### Results for crystals of two elements: minimum direct gaps

Calculations with PBE+D3 in SIESTA give the minimum direct gaps of 7 crystals of two elements. The table collects the results. The crystal structures had been relaxed beforehand with r2SCAN. The mean atomic mass depends only on the formula. It is therefore not an outcome of the calculations.

```
crystal              minimum direct gap (eV)  mean atomic mass (u)
HgP2 (P2_1/c)                            0.4                 87.51
Na3Sb (P6_3/mmc)                         0.5                 47.68
CdP2 (P2_1/c)                            0.6                 58.12
ZnP2 (P2_1/c)                            0.8                 42.44
Mg3P2 (Pn-3m)                            1.2                 26.97
Na2S (antifluorite)                      2.6                 26.01
SiC (P3m1)                               2.9                 20.05
```

Of all entries, SiC has the largest minimum direct gap (2.9 eV). At the other end stands HgP2, with 0.4 eV. The minimum direct gap and the mean atomic mass tend to move in opposite directions. Where the minimum direct gap is larger, the mean atomic mass is mostly lower. CdP2 is an exception. Its minimum direct gap is larger than that of Na3Sb (0.6 eV against 0.5 eV). Yet its mean atomic mass, 58.12 u, is higher than that of Na3Sb, 47.68 u. Going down the group in the series ZnP2 0.8 eV, CdP2 0.6 eV, HgP2 0.4 eV, the minimum direct gap falls steadily. On average, the minimum direct gap is 0.8 eV for the 4 crystals that contain phosphorus, and 2.0 eV for the rest.